Crystals of space group P3m1 compared by minimum optical phonon frequency, Poisson's ratio, shear modulus and elastic constant C12

For 10 crystals of space group P3m1, the table gives minimum optical phonon frequency, Poisson's ratio, shear modulus and elastic constant C12 as calculated with PET-OMat-S in UPET.

```json
[
  {"crystal": "FeCo3Ni2", "min. optical phonon at Γ (cm⁻¹)": 36.46, "Poisson's ratio": 0.26, "shear modulus (GPa)": 83, "C12 (GPa)": 114.75},
  {"crystal": "AlIn2AsP2", "min. optical phonon at Γ (cm⁻¹)": 44.67, "Poisson's ratio": 0.28, "shear modulus (GPa)": 32, "C12 (GPa)": 39.44},
  {"crystal": "BeCdHgSe3", "min. optical phonon at Γ (cm⁻¹)": 22.29, "Poisson's ratio": 0.35, "shear modulus (GPa)": 16, "C12 (GPa)": 34.92},
  {"crystal": "MgZn2Hg3Te6", "min. optical phonon at Γ (cm⁻¹)": 16.21, "Poisson's ratio": 0.32, "shear modulus (GPa)": 15, "C12 (GPa)": 28.92},
  {"crystal": "CaZnCd2O4", "min. optical phonon at Γ (cm⁻¹)": 40.53, "Poisson's ratio": 0.40, "shear modulus (GPa)": 20, "C12 (GPa)": 76.29},
  {"crystal": "Cu2AgRh", "min. optical phonon at Γ (cm⁻¹)": 62.34, "Poisson's ratio": 0.35, "shear modulus (GPa)": 49, "C12 (GPa)": 123.21},
  {"crystal": "Fe2Co7Pt", "min. optical phonon at Γ (cm⁻¹)": 26.83, "Poisson's ratio": 0.35, "shear modulus (GPa)": 53, "C12 (GPa)": 151.52},
  {"crystal": "Al2RhIr", "min. optical phonon at Γ (cm⁻¹)": 68.50, "Poisson's ratio": 0.35, "shear modulus (GPa)": 53, "C12 (GPa)": 90.40},
  {"crystal": "AlGaBiSb", "min. optical phonon at Γ (cm⁻¹)": 35.70, "Poisson's ratio": 0.26, "shear modulus (GPa)": 23, "C12 (GPa)": 27.47},
  {"crystal": "TaWSi2C4", "min. optical phonon at Γ (cm⁻¹)": 72.04, "Poisson's ratio": 0.33, "shear modulus (GPa)": 82, "C12 (GPa)": 134.50}
]
```

A tendency is clear: where the elastic constant C12 is higher, the shear modulus is mostly higher too. Fe2Co7Pt runs against this: its elastic constant C12 is higher than that of FeCo3Ni2 (151.52 GPa against 114.75 GPa), yet its shear modulus, 53 GPa, is lower than the 83 GPa of FeCo3Ni2. The same kind of exception occurs for BeCdHgSe3 against AlGaBiSb. With 34.92 GPa, BeCdHgSe3 has the higher elastic constant C12 of the two (27.47 GPa for AlGaBiSb), while its shear modulus of 16 GPa is lower than the 23 GPa of AlGaBiSb. Taking the 3 crystals that contain aluminium as one group, their mean elastic constant C12 is 52.44 GPa, against 94.87 GPa for the rest. Fe2Co7Pt shows the highest elastic constant C12 here (151.52 GPa), AlGaBiSb the lowest (27.47 GPa). Caution: some of these crystals exist only on paper, and calculations like these cannot tell whether all of them can be made.